Using GPAW with PBEsol, the densities of states near the Fermi level were calculated for 12 crystals that contain calcium, and the table below presents them side by side. Mean atomic mass is included for comparison, but it comes from the formula and not from the calculations.

| crystal | structure | DOS within 0.2 eV of the Fermi level (states/eV per atom) | mean atomic mass (u) |
|---|---|---|---|
| SrCaNb2O6 | Fm-3m | 0.242 | 41.0 |
| CaAg3 | I4/mmm | 0.411 | 90.9 |
| CaHfFe2O6 | R32 | 0.483 | 42.6 |
| CaZrTi2O6 | Fm-3m | 0.527 | 32.3 |
| CaTiCd4Sb4 | P2/m | 0.432 | 102.5 |
| CaGa2 | R-3m | 0.486 | 59.8 |
| Ca2In3As3 | P4mm | 0.284 | 81.2 |
| CaZrPd4Bi2 | R-3m | 0.252 | 121.9 |
| CaSi2 | I4/mmm | 0.402 | 32.1 |
| SrCaTa2O6 | Imm2 | 0.274 | 58.6 |
| CaHfZnIr | F-43m | 0.557 | 119.0 |
| CaCuTeO | Pmmm | 0.430 | 61.8 |

No clear trend emerges when the density of states near the Fermi level is set against the mean atomic mass for the crystals listed here. The two ends of the table in density of states near the Fermi level are CaHfZnIr, with 0.557 states/eV per atom, and SrCaNb2O6, with 0.242 states/eV per atom, the former having the highest density of states near the Fermi level and the latter the lowest density of states near the Fermi level.